Calculations with PET-MAD-S 1.6 in UPET 0.3.1 gave the elastic constant C12, elastic constant C13 and maximum zone-centre phonon frequency without LO shift of 7 crystals of space group R-3m that contain selenium, which the table reports.

```
crystal   C12 (GPa)  C13 (GPa)  max. phonon at Γ, no LO shift (cm⁻¹)
LiSbSe2        22.8      21.09                                 244.6
Li3AgSe2       37.8      14.19                                 427.9
LuYSe2F2       44.9      31.80                                 438.2
ZnGeSe2        51.0      45.27                                 198.1
Cd2SeS         51.3      51.58                                 226.6
ZnSnSe2        52.1      44.95                                 162.4
ZnPbSe2        54.0      43.51                                 171.5
```

In the table, the elastic constant C12 of ZnPbSe2 (54.0 GPa) is the highest, and that of LiSbSe2 (22.8 GPa) the lowest. Crystals with a higher maximum zone-centre phonon frequency without LO shift tend to have a lower elastic constant C12. Compared with LiSbSe2, LuYSe2F2 has a higher maximum zone-centre phonon frequency without LO shift (438.2 cm⁻¹ against 244.6 cm⁻¹) but an elastic constant C12 that is higher (44.9 GPa against 22.8 GPa). This pair runs against the tendency.